Calculated net spin moment per atom, degree of spin polarisation near the Fermi level and density of states near the Fermi level of crystals of three elements

The net spin moment per atom, degree of spin polarisation near the Fermi level and density of states near the Fermi level of 10 crystals of three elements were computed with Quantum ESPRESSO, using PBE, and are shown in the following table. One column, the mean atomic mass, comes from the formula rather than from the calculations.

| crystal | net moment per atom (μB) | degree of spin polarisation (%) | DOS within 0.2 eV of the Fermi level (states/eV per atom) | mean atomic mass (u) |
|---|---|---|---|---|
| CoNi2Cu (F-43m) | 0.690 | 69 | 1.138 | 59.97 |
| Fe2Co3Pt2 (I4/mmm) | 1.649 | 68 | 1.051 | 96.95 |
| Al5Co3Ir2 (P-6m2) | 0.487 | 5 | 0.954 | 69.61 |
| Al5Co3Ni2 (P-6m2) | 0.556 | 58 | 0.894 | 42.91 |
| Fe2CoAu (Pmmm) | 1.777 | 54 | 0.765 | 91.90 |
| Mn3CrGe4 (R3) | 0.877 | 22 | 0.718 | 63.42 |
| Ti2CrN3 (P-3m1) | 0.368 | 14 | 0.488 | 31.63 |
| VBrN (Cmmm) | 0.191 | 67 | 0.397 | 48.28 |
| MnCuPd2 (Pmmm) | 1.107 | 14 | 0.384 | 82.83 |
| MnCdTe2 (P-3m1) | 1.221 | 15 | 0.301 | 105.64 |

The net spin moment per atom ranges from 0.191 μB for VBrN to 1.777 μB for Fe2CoAu. If one sorts the crystals by net spin moment per atom, the mean atomic mass mostly increases along with it: a larger net spin moment per atom tends to come with a higher mean atomic mass. One exception is CoNi2Cu. Its net spin moment per atom is larger than that of Al5Co3Ir2 (0.690 μB against 0.487 μB), and still its mean atomic mass, at 59.97 u, is lower than that of Al5Co3Ir2, at 69.61 u.